**Band gap and density across a set of crystals that contain cadmium**

For 16 crystals that contain cadmium, the table gives band gap and density as calculated with PBEsol in VASP.

\begin{tabular}{lrrr}
\hline
crystal & structure & band gap (eV) & density (g/cm³) \\
\hline
Ga4CdSb4S & R3m & 0.000 & 5.43 \\
CaCdC2O6 & R-3 & 3.542 & 3.82 \\
CdPb3 & Cu3Au type & 0.000 & 10.81 \\
CdNiBi8 & C222 & 0.000 & 10.73 \\
MgCd6O7 & C2/m & 0.000 & 7.66 \\
Cd3BiAs & Cmme & 0.000 & 7.52 \\
Zn2CdTe3 & P3m1 & 0.814 & 5.78 \\
Cd2Hg2SeO3 & P4/mmm & 0.000 & 9.54 \\
Li2Cd2SbN & R3m & 0.000 & 5.71 \\
Sc2CdSe4 & I-4 & 1.953 & 4.29 \\
HgCdTe2 & I-42d & 0.000 & 6.85 \\
RbCdH2I3O & Cc & 2.595 & 4.15 \\
Mg2CdHgSeS3 & Amm2 & 1.117 & 4.53 \\
CdPb3S4 & Pm-3m & 0.000 & 7.37 \\
CdFeCoPb & P4mm & 0.000 & 11.16 \\
HgCdTe2 & Pmn2\_1 & 0.000 & 6.85 \\
\hline
\end{tabular}

CdFeCoPb shows the highest density here (11.16 g/cm³), CaCdC2O6 the lowest (3.82 g/cm³). Crystals with a higher density mostly have a smaller band gap, though not without exceptions. Compare Zn2CdTe3 with Ga4CdSb4S: Zn2CdTe3 has the higher density, 5.78 g/cm³ against 5.43 g/cm³, and still its band gap (0.814 eV) is larger than that of Ga4CdSb4S (0.000 eV). On average, the density is 9.78 g/cm³ for the 3 crystals that contain lead and 6.37 g/cm³ for the others. Measured band gaps are usually larger than those calculated with PBEsol.